Minimum optical phonon frequency and static permittivity of crystals that contain phosphorus

This table lists the minimum optical phonon frequency and static permittivity of 8 crystals that contain phosphorus, calculated with PBEsol in the unnamed code.

| crystal | structure | min. optical phonon at Γ (cm⁻¹) | static relative permittivity |
|---|---|---|---|
| Al5As3P2 | R3m | 53 | 11.12 |
| CdP2 | Pna2_1 | 56 | 11.60 |
| Ba3P2O8 | R-3m | 60 | 16.12 |
| Al3As2P | Cmc2_1 | 74 | 11.28 |
| Al3AsP2 | P3m1 | 75 | 10.84 |
| MgCdSi2P4 | I-4 | 82 | 12.27 |
| KMgP | P4/nmm | 107 | 11.32 |
| Al3Ga2P5 | C2 | 117 | 11.33 |

Within the table, the static permittivity is highest for Ba3P2O8, at 16.12, and lowest for Al3AsP2, at 10.84. The values of the static permittivity and of the minimum optical phonon frequency appear unrelated across these crystals. The mean static permittivity is 11.14 for the 4 crystals that contain aluminium and 12.83 for the rest of the table.